## Table of volume per atom, maximum zone-centre phonon frequency without LO shift and minimum optical phonon frequency for crystals that contain barium

The table below gives the volume per atom, maximum zone-centre phonon frequency without LO shift and minimum optical phonon frequency of 8 crystals that contain barium, which I calculated with PET-OMat-S in UPET 0.3.1. Unlike the other columns, the mean atomic mass is fixed by the formula.

```
crystal	structure	mean atomic mass (u)	volume per atom (Å³)	max. phonon at Γ, no LO shift (cm⁻¹)	min. optical phonon at Γ (cm⁻¹)
BaMn2CdO6	P-6m2	45.56	13.40	646	-253.46
Ba2La2CdO6	I4/mmm	69.17	19.31	720	-144.34
Ba2TaAlSe6	P4/mmm	95.64	26.89	211	-65.94
BaInNi2Ge	I4mm	88.43	21.96	247	-42.56
BaCo2CO	Fmmm	56.64	17.49	870	-32.28
Ba2CuSe3	P-6	95.85	40.49	239	16.24
BaGa2Te4	Cccm	112.45	36.87	223	27.97
BaSi2	CdI2 type	64.50	25.74	387	134.66
```

Crystals with a higher mean atomic mass mostly have a larger volume per atom as well. Ba2La2CdO6 and BaSi2 go against this: Ba2La2CdO6 has the higher mean atomic mass of the two (69.17 u against 64.50 u), yet its volume per atom is smaller (19.31 Å³ against 25.74 Å³). With mean atomic mass values of 95.64 u and 95.85 u, Ba2TaAlSe6 and Ba2CuSe3 are almost equal in this respect, yet their volume per atom differs clearly: 26.89 Å³ against 40.49 Å³. The volume per atom is largest for Ba2CuSe3 and smallest for BaMn2CdO6. The 3 crystals that contain oxygen have a mean volume per atom of 16.73 Å³, against 30.39 Å³ for the others.

The phonon table uses negative numbers for imaginary frequencies. I read any such value as a sign that this form of the structure is not stable. These results say nothing about whether each crystal can actually be made. Some of them exist only on paper.